### Density of states near the Fermi level and defect formation energy of point defects in crystals that contain hafnium: calculated values

Please find below the density of states near the Fermi level and defect formation energy of 11 point defects in crystals that contain hafnium, which I calculated with PBEsol in VASP.

<table>
<tr><th>crystal</th><th>crystal structure</th><th>defect</th><th>DOS within 0.4 eV of the Fermi level (states/eV per atom)</th><th>defect formation energy (eV)</th></tr>
<tr><td>HfCo2</td><td>cubic Laves</td><td>Hf vacancy, cell of 23 atoms</td><td>1.3</td><td>2.445</td></tr>
<tr><td>ZrHf</td><td>WC type</td><td>Zr vacancy, cell of 35 atoms</td><td>1.0</td><td>2.182</td></tr>
<tr><td>ZrHf3Mo8</td><td>R3m</td><td>Mo vacancy (site 2 of 4), cell of 35 atoms</td><td>0.7</td><td>3.313</td></tr>
<tr><td>ZrHf2TiSi8</td><td>C222</td><td>Hf vacancy, cell of 23 atoms</td><td>0.4</td><td>4.211</td></tr>
<tr><td>Hf2Ti2NbN5</td><td>Imm2</td><td>N vacancy (site 5 of 5), cell of 49 atoms</td><td>0.4</td><td>2.691</td></tr>
<tr><td>Hf2TiCN2</td><td>P-3m1</td><td>N-on-C antisite, cell of 24 atoms</td><td>0.3</td><td>-2.025</td></tr>
<tr><td>Hf2TiN3</td><td>P-3m1</td><td>Hf vacancy, cell of 23 atoms</td><td>0.3</td><td>2.909</td></tr>
<tr><td>HfN</td><td>I4/mmm</td><td>H interstitial, −1% biaxial strain in the (001) plane, cell of 33 atoms</td><td>0.3</td><td>1.537</td></tr>
<tr><td>HfNbC2</td><td>R-3m</td><td>O interstitial, cell of 29 atoms</td><td>0.3</td><td>1.216</td></tr>
<tr><td>Hf2IrRe</td><td>Heusler</td><td>O interstitial, cell of 33 atoms</td><td>0.3</td><td>-1.793</td></tr>
<tr><td>HfC</td><td>rock salt</td><td>Hf vacancy, cell of 31 atoms</td><td>0.2</td><td>7.463</td></tr>
</table>

At 7.463 eV, the defect formation energy of the Hf vacancy in HfC is the highest in the table. That of the N-on-C antisite in Hf2TiCN2, at -2.025 eV, is the lowest. In this table, the density of states near the Fermi level and the defect formation energy do not appear to be related in any clear way.